**Table of minimum direct gap and effective hole mass: crystals that contain sulfur**

Using VASP, the minimum direct gap and effective hole mass of 10 crystals that contain sulfur were calculated with r2SCAN+D4. The results are set out in the table below. The geometries were not relaxed with the method used here but beforehand with PBE+D3(BJ). The mean atomic mass needs no calculation of this kind, since it follows from the formula alone.

| crystal | minimum direct gap (eV) | hole mass (mₑ) | mean atomic mass (u) |
|---|---|---|---|
| Al4Se3S (P3m1) | 2.74 | 0.490 | 47.1 |
| Al2SeS (P-6m2) | 2.73 | 0.541 | 41.2 |
| Al2SeS (P6_3mc) | 2.71 | 0.533 | 41.2 |
| Al4TeSe2S (R3m) | 1.91 | 0.318 | 53.2 |
| Al8Te3Se3S2 (P3m1) | 1.76 | 0.334 | 56.2 |
| Li2Be2CS (P4mm) | 2.57 | 0.783 | 12.7 |
| GaInS2 (R3m) | 1.38 | 0.357 | 62.2 |
| InSb3Se3S3 (R3m) | 0.35 | 0.477 | 81.3 |
| In4TeSeS2 (P3m1) | 0.43 | 0.327 | 91.2 |
| AgSO3 (P2_1/m) | 1.77 | 2.380 | 37.6 |

Crystals with a higher mean atomic mass mostly have a smaller effective hole mass. Not every pair fits, however. For InSb3Se3S3 and Al4TeSe2S the mean atomic mass is 81.3 u and 53.2 u, and the effective hole mass is 0.477 mₑ and 0.318 mₑ, so the higher mean atomic mass here goes with the larger effective hole mass. The effective hole mass ranges from 0.318 mₑ for Al4TeSe2S to 2.380 mₑ for AgSO3.